## Results for point defects in crystals that contain gold: change in volume per atom and distance to the site's neighbours

The following table presents the change in volume per atom and distance to the site's neighbours of 7 point defects in crystals that contain gold, as calculated with PBEsol using VASP.

```
crystal    crystal structure                      defect  change in volume (%)  mean distance to neighbours (Å)
CuAuSn2                P-3m1                      25% Hg                  2.24                             2.86
LiLa4AuO8               Cmmm  Sr-doped, cell of 28 atoms                  0.66                             2.46
LiAu3             Cu3Au type                    12.5% Pd                  0.77                             2.84
Ag9Au5                  P3m1                      20% Hg                  1.81                             2.98
LaAuO2              P6_3/mmc                      25% Cd                 -3.27                             2.35
AuSn               NiAs type  Pb-doped, cell of 32 atoms                  2.50                             3.01
MgAuPd6               P4/mmm  Fe-doped, cell of 32 atoms                 -0.31                             2.75
```

The distance to the site's neighbours ranges from 2.35 Å for LaAuO2 with 25% Cd to 3.01 Å for Pb-doped AuSn. The table shows a tendency for the distance to the site's neighbours to increase along with the change in volume per atom, such that crystals with a larger change in volume per atom mostly have a larger distance to the site's neighbours. One deviation concerns CuAuSn2 with 25% Hg and Ag9Au5 with 20% Hg. The change in volume per atom is larger for CuAuSn2 with 25% Hg, at 2.24 % against 1.81 %, but the distance to the site's neighbours of CuAuSn2 with 25% Hg, 2.86 Å, is smaller than that of Ag9Au5 with 20% Hg, 2.98 Å.